Crystals that contain aluminium and their computed formation energy, mean nearest-neighbour distance and density of states near the Fermi level

Calculations with PBEsol in VASP supply the formation energy, mean nearest-neighbour distance and density of states near the Fermi level of 18 crystals that contain aluminium, and the table collects the results.

```
crystal,structure,formation energy (eV/atom),mean nearest-neighbour distance (Å),DOS within 0.2 eV of the Fermi level (states/eV per atom)
CaAl2,I4/mmm,-0.1329,2.9141,0.46
Al5Hg,P-6m2,0.0898,2.8714,0.42
TaAlW5Mo,R3m,0.0189,2.7026,0.65
TaAl6W,C2/m,-0.2162,2.6871,0.40
TiAl6Ni,C2/m,-0.2762,2.6182,0.42
AlSn3N,Pm-3m,0.4379,2.5453,0.49
Al3Cu4,C2/m,-0.1590,2.5295,0.25
Al2GaPt2,P3m1,-0.8750,2.5175,0.18
Al2CuPd,P-3m1,-0.3150,2.5118,0.45
Al5CoNi3Cu,P4mm,-0.5825,2.4752,0.40
AlCoCu2,R3m,-0.0101,2.4743,0.69
Al2NiCu5,R-3m,-0.2076,2.4676,0.32
Al5NiCuPt2,P3m1,-0.4884,2.4616,0.50
GaAl3As4,Pmm2,-0.1223,2.4574,0.42
Al2GaCu2,P3m1,-0.1351,2.4557,0.31
Al3AsS3,R3m,-0.1218,2.4537,0.42
Hf2AlN,R-3m,-1.1520,2.3996,0.33
Al2Os6C,P4/mmm,0.2681,2.3108,0.97
```

Knowing the formation energy of a crystal in this table tells us little about its mean nearest-neighbour distance, since the two are not related in any evident way.